## Crystals of space group P-43m that contain oxygen: electronic permittivity and lattice parameter a

The following table gives calculated values of electronic permittivity and lattice parameter a for 10 crystals of space group P-43m that contain oxygen. All calculations used PBEsol and were run in the unnamed code.

| crystal | electronic relative permittivity | a (Å) |
|---|---|---|
| KLi7O4 | 3.15 | 4.92 |
| K7LiO4 | 3.24 | 6.19 |
| K5Li3O4 | 3.29 | 5.92 |
| Be4SO3 | 3.94 | 4.09 |
| Hf3GeO8 | 5.01 | 5.02 |
| Hf3SnO8 | 5.20 | 5.09 |
| Be4S3O | 5.27 | 4.59 |
| ZrHf3O8 | 5.35 | 5.07 |
| Hf3TiO8 | 5.56 | 5.03 |
| Be4Se3O | 6.16 | 4.81 |

Knowing the lattice parameter a of a crystal in this table says little about its electronic permittivity. Of the crystals in the table, 3 contain potassium. Their mean lattice parameter a is 5.68 Å, against 4.81 Å for the others.